For 9 films with (100) faces we computed the mean nearest-neighbour distance and surface energy with PET-OMAD-S in UPET, and the results are collected in the table.

| crystal | crystal structure | film | mean nearest-neighbour distance (Å) | surface energy (J/m²) |
|---|---|---|---|---|
| LaSbTe(100) | P4/nmm | 8.8 Å | 3.0568 | 0.6 |
| BaAl4(100) | I4/mmm | 9.2 Å | 2.8277 | 0.8 |
| Li3In(100) | I4/mmm | 6.3 Å | 2.8232 | 0.6 |
| NaAlSi(100) | P4/nmm | 6.2 Å | 2.6892 | 0.7 |
| ZrSi(100) | Pnma | 6.9 Å | 2.5620 | 2.4 |
| LaRhGe3(100) | I4mm | 8.9 Å | 2.5604 | 0.9 |
| TiSi2(100) | Fddd | 6.0 Å | 2.4737 | 2.3 |
| OsB2(100) | Pmmn | 8.7 Å | 1.8881 | 2.7 |
| TiWO4(100) | Cmmm | 6.7 Å | 1.8764 | 1.0 |

LaSbTe(100) has the largest mean nearest-neighbour distance in the table, at 3.0568 Å, and TiWO4(100) has the smallest mean nearest-neighbour distance, at 1.8764 Å. A lower surface energy is usually found in the crystals with a larger mean nearest-neighbour distance, although not in every case. An example that breaks the trend is ZrSi(100), which has a larger mean nearest-neighbour distance than TiWO4(100) (2.5620 Å and 1.8764 Å) but a surface energy that is higher (2.4 J/m² and 1.0 J/m²). A similar mean nearest-neighbour distance does not mean a similar surface energy. ZrSi(100) and LaRhGe3(100) have 2.5620 Å and 2.5604 Å for the mean nearest-neighbour distance, but 2.4 J/m² and 0.9 J/m² for the surface energy.